**The density of states near the Fermi level and work function of films with (110) faces that contain germanium**

The 11 films with (110) faces that contain germanium in the table below are compared by their density of states near the Fermi level and work function. Every entry is a calculated value, obtained with PBEsol as implemented in GPAW.

```
crystal          crystal structure                     film  DOS within 0.2 eV of the Fermi level (states/eV per atom)  work function (eV)
Li2CdGe(110)               Heusler                    9.0 Å                                                       0.25                3.45
Pt2SiGe(110)                  P4mm                    7.3 Å                                                       0.27                5.03
Zr3Si2Ge(110)                    –  10 Å, Ge at the surface                                                       0.40                4.39
Ge3Sn4(110)                   C2/m                    8.0 Å                                                       0.43                4.22
NiRu2Si2Ge(110)             P4/mmm                    6.3 Å                                                       0.50                4.91
TiNi2SiGe2(110)                  –   8 Å, Ti at the surface                                                       0.55                4.18
VWGe4(110)                    C2/m                   12.2 Å                                                       0.57                4.87
FeCo2Ge(110)               Heusler                    8.0 Å                                                       0.59                4.84
NiRuGe2(110)                P4/mmm                    4.3 Å                                                       0.63                4.87
NiGe(110)                     Pnma                    4.3 Å                                                       0.73                4.84
CoGe(110)                CsCl type                    8.2 Å                                                       0.82                4.70
```

Knowing the density of states near the Fermi level of one of these crystals says little about its work function. The density of states near the Fermi level ranges from 0.25 states/eV per atom for Li2CdGe(110) to 0.82 states/eV per atom for CoGe(110).